### Crystals of space group P2/m that contain tellurium: lattice parameter a and formation energy

Here we have calculated the lattice parameter a and formation energy for 7 crystals of space group P2/m that contain tellurium, using AM05 as the method and SIESTA 5.4.2 as the program, and collected the results in a table.

```
crystal      a (Å)  formation energy (eV/atom)
Bi2P2Te2S   6.7145                      0.1142
Bi4P4TeS5   7.7457                      0.1046
Bi4P4Te3S3  6.4806                      0.0990
TaPt2WTe8   5.9687                     -0.0510
TaPt2SnTe8  5.8113                     -0.1674
PdPtTe4     5.1692                     -0.2732
PdPtTe2Se2  5.1117                     -0.2733
```

- There is a clear trend between the lattice parameter a and the formation energy. On the whole, the crystals with a larger lattice parameter a also show a higher formation energy.
- Not every pair follows the trend, however. Bi4P4TeS5 has a larger lattice parameter a than Bi2P2Te2S, with 7.7457 Å compared with 6.7145 Å, but its formation energy of 0.1046 eV/atom is lower than the 0.1142 eV/atom of Bi2P2Te2S.
- Averaged over the 3 crystals that contain sulfur, the formation energy is 0.1059 eV/atom. For all the other crystals, the average is -0.1912 eV/atom.